Results for crystals with the fluorite structure, lattice parameter a and band gap

For 15 crystals with the fluorite structure, I calculated lattice parameter a and band gap with rSCAN in VASP, and the table collects them. Unlike the other columns, the mean atomic mass follows from the formula alone.

```
crystal  mean atomic mass (u)   a (Å)  band gap (eV)
NiGe2                    68.0  5.6786            0.0
LaI2                    130.9  7.8373            0.0
LaN2                     55.6  5.8231            0.0
CoSi2                    38.4  5.3119            0.0
LaH2                     47.0  5.6570            0.0
RuSi2                    52.4  5.6362            0.0
HgF2                     79.5  5.5534            1.5
TiO2                     26.6  4.7937            1.5
SiO2                     20.0  4.5256            2.7
CdF2                     50.1  5.3931            3.7
PbCl2                    92.7  6.9590            3.8
CaCl2                    37.0  6.6852            5.3
BaCl2                    69.4  7.3217            6.1
MgF2                     20.8  4.8927            7.4
CaF2                     26.0  5.4355            8.0
```

The largest lattice parameter a in the table belongs to LaI2 at 7.8373 Å, and the smallest to SiO2 at 4.5256 Å. In general, a larger lattice parameter a comes with a higher mean atomic mass in this table. Not every crystal follows the trend. For CaCl2 the lattice parameter a is 6.6852 Å, larger than the 5.5534 Å of HgF2, and still its mean atomic mass (37.0 u) is lower than that of HgF2 (79.5 u). Splitting the table, the 3 crystals that contain chlorine average 6.9886 Å in lattice parameter a, and the others 5.5448 Å.